Crystals of space group Imm2: band gaps

Below are band gaps of 8 crystals of space group Imm2. None of the values is measured. They were computed in GPAW with PBEsol+D3(BJ). These calculations start from structures relaxed with PBEsol. The mean atomic mass is not a calculated result. It follows from the formula.

```
crystal   band gap (eV)  mean atomic mass (u)
MgCd2Te3            1.2                105.32
Hg5TeSe4            0.0                144.64
Zn5TeSe4            0.9                 77.04
NaNO2               2.4                 17.25
Mg2HgSe3            1.2                 81.02
Cd5TeSe4            0.3                100.55
LiNO2               2.0                 13.24
Al4GaSb5            0.9                 78.65
```

Sorting by band gap roughly reverses the order by mean atomic mass. The crystals with a larger band gap mostly show a lower mean atomic mass. The trend fails for MgCd2Te3 and Zn5TeSe4. By band gap, MgCd2Te3 is ahead: 1.2 eV against 0.9 eV. By mean atomic mass, the result is higher for MgCd2Te3: 105.32 u against 77.04 u. Of the crystals listed, 4 contain selenium. On average, their band gap is 0.6 eV. For the others it is 1.6 eV.